## Outward shift of the neighbours and maximum shift of a host atom across point defects in crystals that contain indium

This brief covers 14 point defects in crystals that contain indium. For each, it gives outward shift of the neighbours and maximum shift of a host atom. The values come from GFN1-xTB calculations run in tblite.

| crystal | crystal structure | defect | mean outward shift of neighbours (Å) | max. shift of a host atom (Å) |
|---|---|---|---|---|
| In4AsP3 | Amm2 | P-on-As antisite, cell of 32 atoms | -0.04 | 0.04 |
| In3AsP2 | I-4m2 | In vacancy (next to 4 P), cell of 29 atoms | -0.04 | 0.08 |
| In5AsP4 | Cm | In vacancy (site 4 of 5), cell of 29 atoms | -0.07 | 0.12 |
| Ga5InP6 | P3m1 | P-on-Ga antisite (site 4 of 5), cell of 36 atoms | -0.01 | 0.15 |
| Al2GaIn2P5 | Cm | In-on-Al antisite (site 1 of 2), cell of 30 atoms | 0.22 | 0.23 |
| GaInAsP | P3m1 | In-on-Ga antisite (next to 1 As and 3 P), cell of 32 atoms | 0.15 | 0.24 |
| Al3Ga2InP6 | P31m | In-on-Al antisite, cell of 36 atoms | 0.21 | 0.24 |
| AlInP2 | Pmc2_1 | Al-on-In antisite, cell of 32 atoms | -0.21 | 0.24 |
| Al2GaInP4 | R3m | P-on-Ga antisite, cell of 32 atoms | -0.06 | 0.25 |
| Al2In3P5 | Imm2 | In-on-Al antisite, cell of 30 atoms | 0.21 | 0.26 |
| InP | I-4m2 | P vacancy, +2% biaxial strain in the (001) plane, cell of 31 atoms | -0.41 | 0.41 |
| Ga3In3AsP5 | P3m1 | As-on-Ga antisite (site 1 of 3), cell of 36 atoms | -0.01 | 0.44 |
| In6SbAs2P3 | P-4m2 | Sb-on-As antisite, cell of 24 atoms | 0.16 | 0.58 |
| In2AsP | R3m | As-on-In antisite (next to 1 As and 3 P), cell of 32 atoms | -0.24 | 0.77 |

No crystal here exceeds the As-on-In antisite in In2AsP in maximum shift of a host atom, at 0.77 Å. None falls below the P-on-As antisite in In4AsP3, at 0.04 Å. No clear trend links the outward shift of the neighbours to the maximum shift of a host atom here.